Films with (11-20) faces: density of states near the Fermi level, mean nearest-neighbour distance and work function

The table below lists density of states near the Fermi level, mean nearest-neighbour distance and work function for 18 films with (11-20) faces, all calculated at the AM05 level with SIESTA.

```
crystal	crystal structure	film	DOS within 0.2 eV of the Fermi level (states/eV per atom)	mean nearest-neighbour distance (Å)	work function (eV)
CaMg(11-20)	R-3m	3.7 Å	0.961	3.38	1.766
RbLi4La(11-20)	P6/mmm	7.8 Å	0.726	3.20	1.900
ZrHf(11-20)	WC type	4.8 Å	1.349	2.94	2.642
Sr5Al3Ga5In2(11-20)	–	11 Å, In at the surface	0.806	2.84	3.407
Sr5Al3Ga5Cd2(11-20)	–	11 Å, Cd at the surface	0.708	2.83	3.283
SrAlGa(11-20)	–	11 Å, Al at the surface	0.894	2.83	3.216
Sr5Al3Ga5Sn2(11-20)	–	11 Å, Sn at the surface	0.632	2.83	3.388
SbAs(11-20)	R3m	4.0 Å	0.243	2.73	4.282
Cu5Ag2Pt7(11-20)	–	10 Å, Ag at the surface	0.539	2.64	4.524
InCu2Sb(11-20)	P-6m2	10.5 Å	0.410	2.58	4.346
TiRh(11-20)	R-3m	8.8 Å	1.086	2.56	3.353
Co2Cu5Pt7(11-20)	–	10 Å, Co at the surface	1.066	2.55	4.563
Ni2Cu5Pt7(11-20)	–	10 Å, Ni at the surface	0.962	2.54	4.725
NiRu2(11-20)	P-3m1	5.3 Å	1.477	2.46	4.171
AlCoRh(11-20)	P3m1	5.4 Å	1.298	2.42	4.228
Na3N(11-20)	P6/mmm	8.9 Å	0.291	2.38	1.491
Cd2NF(11-20)	R-3m	3.5 Å	0.361	2.22	4.246
LiVO2(11-20)	R-3m	6.9 Å	0.532	1.92	3.027
```

For density of states near the Fermi level, the range runs from 0.243 states/eV per atom for SbAs(11-20) up to 1.477 states/eV per atom for NiRu2(11-20). No clear connection between mean nearest-neighbour distance and density of states near the Fermi level appears in these results.